Calculated mean nearest-neighbour distance and surface energy of films with (100) faces

The table lists the mean nearest-neighbour distance and surface energy of 17 films with (100) faces. All values were calculated with SevenNet-0 in SevenNet.

| crystal | crystal structure | film | mean nearest-neighbour distance (Å) | surface energy (J/m²) |
|---|---|---|---|---|
| MgSiO3(100) | C2/m | 6.3 Å | 1.7261 | 0.12 |
| In4CuAg(100) | I422 | 6.9 Å | 2.7698 | 0.39 |
| CuAu3Sn4(100) | C2/m | 16.1 Å | 2.7178 | 0.49 |
| TiSnO4(100) | I-4m2 | 7.6 Å | 1.9323 | 0.57 |
| BaAl4(100) | I4/mmm | 6.9 Å | 2.8518 | 0.58 |
| Al3Ga2As5(100) | Imm2 | 6.1 Å | 2.4387 | 0.58 |
| VO2(100) | P4_2/mnm | 4.6 Å | 1.8158 | 0.65 |
| TiSiGe(100) | C2/c | 4.2 Å | 2.5782 | 1.00 |
| Si3GeC2(100) | C2 | 9.9 Å | 1.9332 | 1.01 |
| Mg2SbN3(100) | Cmc2_1 | 15.4 Å | 2.0206 | 1.17 |
| CoCuSi2(100) | Pmn2_1 | 5.1 Å | 2.2540 | 1.28 |
| NbAlO4(100) | C2/m | 11.7 Å | 1.8806 | 1.28 |
| Ti3Nb(100) | I4/mmm | 6.0 Å | 2.8150 | 1.81 |
| MnCoB2(100) | Pmn2_1 | 7.5 Å | 1.9451 | 2.52 |
| Zr4Hf2C3N3(100) | C2/m | 9.8 Å | 2.2020 | 2.63 |
| Ti6CN5(100) | C2/m | 13.6 Å | 2.0660 | 2.63 |
| NbW(100) | Cmmm | 9.6 Å | 2.7125 | 3.22 |

The highest surface energy in the table belongs to NbW(100), at 3.22 J/m². The lowest belongs to MgSiO3(100), at 0.12 J/m². There is no clear link between the mean nearest-neighbour distance and the surface energy in this set. Split the table into two groups. The 3 crystals that contain nitrogen have a mean surface energy of 2.14 J/m². The rest have a mean of 1.11 J/m². A similar mean nearest-neighbour distance does not mean a similar surface energy. Si3GeC2(100) and MnCoB2(100) show this. Their mean nearest-neighbour distances are 1.9332 Å and 1.9451 Å, their surface energies 1.01 J/m² and 2.52 J/m².